### Calculated density and volume per atom of crystals of three elements

The following values of density and volume per atom were calculated for 9 crystals of three elements with revPBE, using SIESTA.

```json
[
  {"crystal": "BAsC2 (Pmm2)", "density (g/cm³)": 4.736, "volume per atom (Å³)": 9.6},
  {"crystal": "InBN2 (P-4m2)", "density (g/cm³)": 6.120, "volume per atom (Å³)": 10.4},
  {"crystal": "SnSiO3 (cubic perovskite)", "density (g/cm³)": 6.193, "volume per atom (Å³)": 10.4},
  {"crystal": "TaCrC2 (P4/mmm)", "density (g/cm³)": 10.180, "volume per atom (Å³)": 10.5},
  {"crystal": "NaRhO2 (Fd-3m)", "density (g/cm³)": 5.739, "volume per atom (Å³)": 11.4},
  {"crystal": "WMoO6 (R-3m)", "density (g/cm³)": 5.521, "volume per atom (Å³)": 14.1},
  {"crystal": "SnPbO3 (R32)", "density (g/cm³)": 7.744, "volume per atom (Å³)": 16.0},
  {"crystal": "TaNbO5 (I4mm)", "density (g/cm³)": 4.334, "volume per atom (Å³)": 19.4},
  {"crystal": "AuPdSn8 (C222)", "density (g/cm³)": 7.826, "volume per atom (Å³)": 26.6}
]
```

Of the crystals listed, TaCrC2 has the highest density (10.180 g/cm³) and TaNbO5 the lowest density (4.334 g/cm³). No consistent relation between the volume per atom and the density is apparent here. Density equals the mean atomic mass divided by the volume per atom. With the mass in u and the volume in Å³, multiplying by 1.6605 gives the density in g/cm³. Although SnSiO3 and TaCrC2 differ little in volume per atom, with 10.4 Å³ and 10.5 Å³, the density is 6.193 g/cm³ for SnSiO3 and 10.180 g/cm³ for TaCrC2.